This table covers 11 crystals of three elements. Their Young's modulus and volume per atom were calculated with SevenNet-l3i5 using SevenNet.

| crystal | Young's modulus (GPa) | volume per atom (Å³) |
|---|---|---|
| Si3Pb4C (P3m1) | 32.77 | 28.668 |
| GaIn4As5 (R3m) | 58.08 | 28.503 |
| Si3Sn2C (P321) | 55.18 | 20.905 |
| Zr2TeN (Pmm2) | 81.76 | 18.695 |
| ScAlP2 (P4/mmm) | 88.42 | 17.642 |
| Sc4Se3O3 (R32) | 71.49 | 17.519 |
| AlBP2 (R3m) | 128.19 | 15.553 |
| TaNbN (P3m1) | 234.72 | 13.748 |
| Hf4VC5 (R-3m) | 408.63 | 11.843 |
| TiVO4 (Pc) | 206.53 | 10.545 |
| TaV3B4 (P-1) | 384.24 | 9.739 |

A larger volume per atom goes, on the whole, with a lower Young's modulus. GaIn4As5 runs against this tendency: its volume per atom of 28.503 Å³ is larger than that of Si3Sn2C (20.905 Å³), yet its Young's modulus, 58.08 GPa, is higher than the 55.18 GPa of Si3Sn2C.